The table lists the volume per atom and elastic constant C13 of 11 crystals that contain fluorine, calculated with PET-MAD-S 1.6+D3(BJ) in UPET. Only the formula is needed for the mean atomic mass, so it does not depend on the calculations.

```
crystal	volume per atom (Å³)	C13 (GPa)	mean atomic mass (u)
MgZnPF (P-6m2)	16.901	31.03	35
AgHF2 (R-3m)	13.608	57.92	37
NaSbF4 (R-3m)	13.927	34.35	37
Rb2CaZnF6 (P4/mmm)	15.595	35.50	39
Rb5PF2 (P4/mmm)	33.963	2.09	62
MoAsF (R3m)	16.230	17.41	63
BaPbF4 (P4/nmm)	17.317	23.87	70
BaLiTeF (P4/nmm)	24.220	28.18	73
CsLaNF (R3m)	22.166	29.49	76
LuAgNF (R3m)	14.539	45.37	79
BaZnSbF (P4/nmm)	23.587	34.93	86
```

On the whole, the elastic constant C13 is lower where the volume per atom is larger. Against this tendency, BaZnSbF has a larger volume per atom than MoAsF (23.587 Å³ against 16.230 Å³) and still a higher elastic constant C13 (34.93 GPa against 17.41 GPa). A second exception involves Rb2CaZnF6 and NaSbF4. Rb2CaZnF6 has the larger volume per atom (15.595 Å³ against 13.927 Å³), yet its elastic constant C13 of 35.50 GPa is higher than the 34.35 GPa found for NaSbF4. Of all the crystals listed, AgHF2 has the highest elastic constant C13 (57.92 GPa) and Rb5PF2 the lowest (2.09 GPa).